The minimum optical phonon frequency and density of states near the Fermi level given below for 11 crystals that contain copper were obtained from LDA calculations performed with SIESTA.

```
crystal     structure  min. optical phonon at Γ (cm⁻¹)  DOS within 0.2 eV of the Fermi level (states/eV per atom)
Cu2O     antifluorite                             −294                                                      1.247
Al2CuRh       Heusler                              143                                                      0.341
AlCu            Fd-3m                              137                                                      0.396
CuSe         P4_2/mmc                               97                                                      0.331
NiCu3      Cu3Au type                              196                                                      0.523
CaCuO2         P4/mmm                              121                                                      0.173
TiCu           P4/nmm                              194                                                      0.578
Mg2Cu    antifluorite                              199                                                      0.438
SrCu2O3          Cmmm                              120                                                      0.299
LiYCu4          F-43m                              136                                                      0.582
CuPbS2         P4/mmm                             −122                                                      0.526
```

Cu2O shows the highest density of states near the Fermi level of all entries, 1.247 states/eV per atom. At the other end of the range lies CaCuO2, with 0.173 states/eV per atom. Within this set, the density of states near the Fermi level shows no systematic dependence on the minimum optical phonon frequency. The table follows the usual convention of reporting imaginary phonon frequencies as negative values. A structure with such a frequency is not stable in this form.